Effective electron mass and effective hole mass in a set of crystals that contain selenium

To get a feel for how such data can be read, we start from a table of 8 crystals that contain selenium. Their effective electron mass and effective hole mass were calculated with GLLB-SC in GPAW. It is important to know that the atomic positions and cell shapes came from an earlier relaxation with PBE+D3(BJ). The values of mean atomic mass are not outcomes of the calculations but follow from the formula of each crystal.

| crystal | structure | mean atomic mass (u) | electron mass (mₑ) | hole mass (mₑ) |
|---|---|---|---|---|
| WMoTe2Se2 | P3m1 | 115 | 0.464 | 1.055 |
| PtSnSe2S2 | Pm | 89 | 0.735 | 0.330 |
| PtSnSe2S2 | P2/m | 89 | 0.647 | 0.325 |
| InSbTeSe2 | R3m | 104 | 0.216 | 0.515 |
| Mo2TeSe3 | P-3m1 | 93 | 0.672 | 1.046 |
| Zr3SnSe7S | P3m1 | 81 | 0.475 | 0.344 |
| ZrSnSeS3 | P3m1 | 64 | 0.472 | 0.386 |
| TiSn3Se4S4 | P3m1 | 71 | 0.804 | 0.313 |

In most cases, the crystal with the larger effective electron mass of a pair is also the one whose effective hole mass is smaller, so one property tends to fall as the other rises. Not every pair follows the trend, however. Mo2TeSe3 has a larger effective electron mass than Zr3SnSe7S, with 0.672 mₑ compared with 0.475 mₑ, but its effective hole mass of 1.046 mₑ is larger than the 0.344 mₑ of Zr3SnSe7S. WMoTe2Se2 and ZrSnSeS3 are close in effective electron mass, at 0.464 mₑ and 0.472 mₑ, but they differ clearly in effective hole mass, which is 1.055 mₑ for WMoTe2Se2 and 0.386 mₑ for ZrSnSeS3. If we separate the crystals that contain sulfur from the others, we find a mean effective electron mass of 0.627 mₑ for these 5 and 0.451 mₑ for the remaining ones. If we sort the table by effective electron mass, TiSn3Se4S4 comes out on top with 0.804 mₑ, and InSbTeSe2 sits at the bottom with 0.216 mₑ. It is worth remembering that such calculations say nothing about whether each of these crystals can be produced, and a few of them exist only on paper.